### Crystals of space group P4/nmm that contain bromine: lattice parameter c and mean nearest-neighbour distance

The table below lists 7 crystals of space group P4/nmm that contain bromine with their lattice parameter c and mean nearest-neighbour distance, all calculated with MACE-MPA-0 in MACE.

```
crystal      c (Å)  mean nearest-neighbour distance (Å)
BaBrCl      8.2669                                3.189
RbCuAgBr4   9.3494                                2.721
BaHBr       7.5877                                2.920
PbBrF       8.1470                                2.790
BaBrF       7.5133                                2.955
RbKSeBr6   10.8025                                2.874
NdBrO       7.3273                                2.670
```

NdBrO sits at the low end with a mean nearest-neighbour distance of 2.670 Å, and BaBrCl at the high end with 3.189 Å. For this set, knowing the mean nearest-neighbour distance tells you little about the lattice parameter c.